## Calculated volume per atom and density of crystals that contain hafnium

For 7 crystals that contain hafnium, the volume per atom and density were calculated with MACE-MPA-0, using MACE 0.3.16, and the results are collected in the following table. The mean atomic mass is not a result of the calculations but follows directly from the chemical formula.

```
crystal              mean atomic mass (u)  volume per atom (Å³)  density (g/cm³)
Hf2NbWO8 (P1)                        63.5                 11.71              9.0
HfNb3Si2Ge2 (Pm)                     82.3                 16.48              8.3
ZrHfSi2 (P2_1/m)                     81.5                 17.32              7.8
ZrHfGeO6 (P3m1)                      48.7                 10.55              7.7
CaHfAs2 (R-3m)                       92.1                 22.90              6.7
HfTi3Ni4Si4 (P-43m)                  55.8                 14.83              6.2
Zr2HfGeSe8 (Pmm2)                    88.8                 30.33              4.9
```

On the whole, a higher mean atomic mass is accompanied by a larger volume per atom, though some exceptions occur. Exceptions do occur. For Hf2NbWO8, a mean atomic mass of 63.5 u is found together with a volume per atom of 11.71 Å³, and for HfTi3Ni4Si4, a mean atomic mass of 55.8 u together with a volume per atom of 14.83 Å³. Thus Hf2NbWO8 has the higher mean atomic mass, but its volume per atom is smaller. Calculations of this kind do not show whether all of these crystals can be made, and some of them exist only on paper.